## Films that contain silicon: ionisation energy, electron affinity and band gap

Below are 17 films that contain silicon. The ionisation energy, electron affinity and band gap in the table come from PBEsol calculations run in Quantum ESPRESSO.

```json
[
  {"crystal": "AlGaSi2O7(001)", "crystal structure": "–", "film": "9 Å, Ga at the surface", "ionisation energy (eV)": 6.8, "electron affinity (eV)": 2.7, "band gap (eV)": 4.064},
  {"crystal": "Al2SiO5(001)", "crystal structure": "Cmcm", "film": "13.6 Å", "ionisation energy (eV)": 7.8, "electron affinity (eV)": 2.9, "band gap (eV)": 4.926},
  {"crystal": "HfSiC2(11-20)", "crystal structure": "R3m", "film": "9.8 Å", "ionisation energy (eV)": 3.8, "electron affinity (eV)": 3.0, "band gap (eV)": 0.794},
  {"crystal": "Si2Ge3Sn(11-20)", "crystal structure": "P3m1", "film": "4.1 Å, H-capped", "ionisation energy (eV)": 5.0, "electron affinity (eV)": 3.0, "band gap (eV)": 1.936},
  {"crystal": "Mg2Si2SeO5(100)", "crystal structure": "–", "film": "12 Å, Se at the surface", "ionisation energy (eV)": 4.0, "electron affinity (eV)": 3.3, "band gap (eV)": 0.706},
  {"crystal": "MgSiO3(001)", "crystal structure": "C2/m", "film": "11.0 Å", "ionisation energy (eV)": 6.1, "electron affinity (eV)": 3.4, "band gap (eV)": 2.733},
  {"crystal": "Si5Sn(11-20)", "crystal structure": "P3m1", "film": "5.9 Å, H-capped", "ionisation energy (eV)": 4.8, "electron affinity (eV)": 3.4, "band gap (eV)": 1.384},
  {"crystal": "Si5C(100)", "crystal structure": "I-4m2", "film": "3.6 Å, H-capped", "ionisation energy (eV)": 4.3, "electron affinity (eV)": 3.5, "band gap (eV)": 0.833},
  {"crystal": "Si2Sn(100)", "crystal structure": "I4_1/amd", "film": "4.1 Å, H-capped", "ionisation energy (eV)": 4.7, "electron affinity (eV)": 3.5, "band gap (eV)": 1.231},
  {"crystal": "Si3Ge(100)", "crystal structure": "Pmn2_1", "film": "7.8 Å, H-capped", "ionisation energy (eV)": 4.6, "electron affinity (eV)": 3.5, "band gap (eV)": 1.104},
  {"crystal": "Si2Ge(010)", "crystal structure": "Imma", "film": "11.7 Å, H-capped", "ionisation energy (eV)": 4.4, "electron affinity (eV)": 3.7, "band gap (eV)": 0.760},
  {"crystal": "Si7Sn(010)", "crystal structure": "Cmm2", "film": "19.0 Å, H-capped", "ionisation energy (eV)": 4.2, "electron affinity (eV)": 4.0, "band gap (eV)": 0.269},
  {"crystal": "Si2As2O(010)", "crystal structure": "Cmc2_1", "film": "6.3 Å", "ionisation energy (eV)": 5.1, "electron affinity (eV)": 4.1, "band gap (eV)": 1.032},
  {"crystal": "Si5Se2O8(001)", "crystal structure": "–", "film": "9 Å, Se at the surface", "ionisation energy (eV)": 6.5, "electron affinity (eV)": 4.1, "band gap (eV)": 2.376},
  {"crystal": "SiGeAs2O(010)", "crystal structure": "Cc", "film": "12.7 Å", "ionisation energy (eV)": 5.2, "electron affinity (eV)": 4.4, "band gap (eV)": 0.835},
  {"crystal": "Cd2Si2SbP3(11-20)", "crystal structure": "–", "film": "8 Å, Sb at the surface", "ionisation energy (eV)": 4.8, "electron affinity (eV)": 4.4, "band gap (eV)": 0.400},
  {"crystal": "Be3Si3AsP5(11-20)", "crystal structure": "–", "film": "11 Å, As at the surface", "ionisation energy (eV)": 5.2, "electron affinity (eV)": 5.0, "band gap (eV)": 0.169}
]
```

Of all entries, Al2SiO5(001) has the highest ionisation energy (7.8 eV), while the ionisation energy of HfSiC2(11-20) is lowest (3.8 eV). There is a tendency for the band gap to be larger where the ionisation energy is higher. Be3Si3AsP5(11-20) has a higher ionisation energy than Si3Ge(100) (5.2 eV vs. 4.6 eV), yet the band gap of Be3Si3AsP5(11-20) is smaller: 0.169 eV vs. 1.104 eV.